The table lists the work function and density of states near the Fermi level of 8 films that contain oxygen. All values were calculated with RPBE in SIESTA. For the structures, an earlier relaxation with PBE was used.

| crystal | crystal structure | film | work function (eV) | DOS within 0.2 eV of the Fermi level (states/eV per atom) |
|---|---|---|---|---|
| NbWO4(100) | I-4m2 | 8.0 Å | 3.37 | 0.257 |
| VWO4(100) | Cmmm | 13.3 Å | 4.49 | 0.353 |
| HfTa2O6(10-10) | P-3m1 | 12.6 Å | 2.89 | 0.373 |
| NbVO4(100) | P-42_1m | 9.4 Å | 5.19 | 0.399 |
| TaNb3O8(010) | Cmmm | 10.5 Å | 3.60 | 0.440 |
| CoPdO2(11-20) | R-3m | 8.6 Å | 4.28 | 0.542 |
| W4BO(100) | I-4m2 | 4.4 Å | 3.90 | 0.626 |
| NiO(001) | rock salt | 6.3 Å | 3.95 | 0.769 |

At the top of the range in density of states near the Fermi level stands NiO(001), with 0.769 states/eV per atom. At the bottom stands NbWO4(100), with 0.257 states/eV per atom. For these crystals, the density of states near the Fermi level cannot be told from the work function. No clear relation is found. Of these crystals, 3 contain niobium. Their mean density of states near the Fermi level is 0.365 states/eV per atom. For the others, it is 0.533 states/eV per atom.